Volume per atom and density across a set of crystals of space group Pmmm

The table below lists the calculated volume per atom and density of 6 crystals of space group Pmmm, obtained with PBE in VASP. Note on the columns: the mean atomic mass is derived from the formula, not from the calculations.

| crystal | mean atomic mass (u) | volume per atom (Å³) | density (g/cm³) |
|---|---|---|---|
| Na3H | 17.5 | 29.0 | 1.003 |
| K3HF4 | 24.3 | 17.7 | 2.277 |
| Al2Tl | 86.1 | 37.2 | 3.843 |
| BAs | 42.9 | 14.6 | 4.862 |
| ZrB | 51.0 | 13.7 | 6.170 |
| Ta2AlC2N | 71.2 | 11.9 | 9.945 |

The volume per atom and the density tend to run counter to each other, with a larger volume per atom generally accompanied by a lower density. Still, there are departures from the trend, such as Al2Tl and Na3H. Here Al2Tl has the larger volume per atom, at 37.2 Å³ against 29.0 Å³, while its density is higher, at 3.843 g/cm³ against 1.003 g/cm³. Comparing Al2Tl with Na3H, the first has the larger volume per atom and yet the higher density. This is entirely down to its heavier atoms, with a mean atomic mass of 86.1 u against 17.5 u, since density is mean atomic mass over volume per atom. Of all entries, Al2Tl shows the largest volume per atom, 37.2 Å³, and Ta2AlC2N the smallest, 11.9 Å³.

Because PBE usually overestimates volumes slightly, the densities it gives are usually slightly too low.